We calculated the minimum direct gap, effective electron mass and maximum zone-centre phonon frequency without LO shift of 6 crystals of three elements with RPBE in the unnamed plane-wave code, and the table collects the results.

| crystal | minimum direct gap (eV) | electron mass (mₑ) | max. phonon at Γ, no LO shift (cm⁻¹) |
|---|---|---|---|
| GaAlAs2 (P3m1) | 0.6 | 0.05 | 337.3 |
| TaBC2 (P6_3mc) | 0.3 | 0.09 | 849.3 |
| GaAlP2 (P3m1) | 1.5 | 0.15 | 417.3 |
| Li8Te3O (Pm-3m) | 1.8 | 0.38 | 464.6 |
| Li8Se3O (Pm-3m) | 2.5 | 0.42 | 514.9 |
| CaSO4 (F-43m) | 4.8 | 0.70 | 1055.9 |

Comparing any two crystals, the one with the larger effective electron mass usually has the higher maximum zone-centre phonon frequency without LO shift too. For Li8Te3O and TaBC2, the effective electron mass is 0.38 mₑ and 0.09 mₑ, and the maximum zone-centre phonon frequency without LO shift is 464.6 cm⁻¹ and 849.3 cm⁻¹. Here the crystal with the larger effective electron mass has the lower maximum zone-centre phonon frequency without LO shift, against the tendency. The highest maximum zone-centre phonon frequency without LO shift belongs to CaSO4, at 1055.9 cm⁻¹. The lowest belongs to GaAlAs2, at 337.3 cm⁻¹.